Elastic constant C11, lattice parameter a and elastic constant C44 of crystals of space group P6_3/mmc that contain silicon

For 13 crystals of space group P6_3/mmc that contain silicon I calculated the elastic constant C11, lattice parameter a and elastic constant C44 with PBEsol, using VASP 6.6.1, and collected the results below.

| crystal | C11 (GPa) | a (Å) | C44 (GPa) |
|---|---|---|---|
| LiLaSi | 123 | 4.499 | 48 |
| HfTiSi | 272 | 4.489 | 88 |
| MgHfSi | 167 | 4.440 | 76 |
| SiSn | 118 | 4.236 | 31 |
| LaZnSi | 182 | 4.175 | 64 |
| SiGe | 165 | 3.913 | 47 |
| ZrBeSi | 315 | 3.718 | 144 |
| HfBeSi | 325 | 3.686 | 148 |
| TiBeSi | 316 | 3.660 | 129 |
| TaBeSi | 357 | 3.655 | 138 |
| Nb2SiAs | 230 | 3.634 | 153 |
| Zr2RuSi | 132 | 3.330 | 68 |
| Nb2SiS | 222 | 3.286 | 151 |

Elastic constant C11 and elastic constant C44 tend to move together here. The crystals with a higher elastic constant C11 mostly show a higher elastic constant C44. Compare TiBeSi and Nb2SiS: TiBeSi has an elastic constant C11 of 316 GPa and Nb2SiS one of 222 GPa, so TiBeSi has the higher elastic constant C11. Its elastic constant C44 is lower, though: 129 GPa for TiBeSi, 151 GPa for Nb2SiS. The 4 crystals that contain beryllium have a mean elastic constant C11 of 328 GPa, the others one of 179 GPa.